Values of density of states near the Fermi level, mean nearest-neighbour distance and work function obtained for films with (111) faces

The table below lists the density of states near the Fermi level, mean nearest-neighbour distance and work function of 8 films with (111) faces, as calculated with PBEsol in VASP.

```
crystal,crystal structure,film,DOS within 0.2 eV of the Fermi level (states/eV per atom),mean nearest-neighbour distance (Å),work function (eV)
Mg2Sc9In(111),–,"8 Å, Mg at the surface",1.7,3.13,3.819
Al3Ag(111),Cu3Au type,4.7 Å,0.7,2.85,4.314
AgW3(111),–,"7 Å, Ag at the surface",0.9,2.62,4.314
NiAs2(111),–,"10 Å, As at the surface",0.4,2.47,4.808
Ni3Sn(111),Cu3Au type,4.2 Å,1.6,2.47,4.743
V7W2(111),–,"8 Å, W at the surface",1.1,2.44,4.206
Co(111),fcc,18.0 Å,1.1,2.42,5.162
Fe(111),fcc,5.9 Å,1.8,2.39,5.303
```

On the whole, where the mean nearest-neighbour distance was larger, the work function was smaller. One exception was Al3Ag(111), whose mean nearest-neighbour distance of 2.85 Å was larger than the 2.44 Å of V7W2(111), while its work function, 4.314 eV, was larger than that of V7W2(111), 4.206 eV. Although their mean nearest-neighbour distance was almost identical, 2.44 Å for V7W2(111) and 2.42 Å for Co(111), the two differed clearly in work function, with 4.206 eV against 5.162 eV. The mean nearest-neighbour distance ranged from 2.39 Å for Fe(111) to 3.13 Å for Mg2Sc9In(111).